### Crystals that contain bromine and their computed shear modulus, longitudinal speed of sound and elastic constant C44

I calculated the shear modulus, longitudinal speed of sound and elastic constant C44 of 6 crystals that contain bromine with LDA, using Quantum ESPRESSO, and put the results in the table below.

```
crystal           shear modulus (GPa)  longitudinal speed of sound (km/s)  C44 (GPa)
Y3C2Br (P-3m1)                  59.34                                5.60      48.34
Ca2PBr (R-3m)                   26.76                                4.97      26.02
LiBr (rock salt)                22.02                                4.04      22.15
CuBr (rock salt)                19.03                                3.92      16.57
AgBr (rock salt)                12.37                                3.35       7.29
AuBr (rock salt)                 3.81                                2.81       3.69
```

The longitudinal speed of sound ranges from 2.81 km/s for AuBr up to 5.60 km/s for Y3C2Br. In this table the elastic constant C44 and the longitudinal speed of sound put the crystals in the same order, without any exception. In the series CuBr 3.92 km/s, AgBr 3.35 km/s, AuBr 2.81 km/s, where only one element changes down a group, the longitudinal speed of sound decreases each time.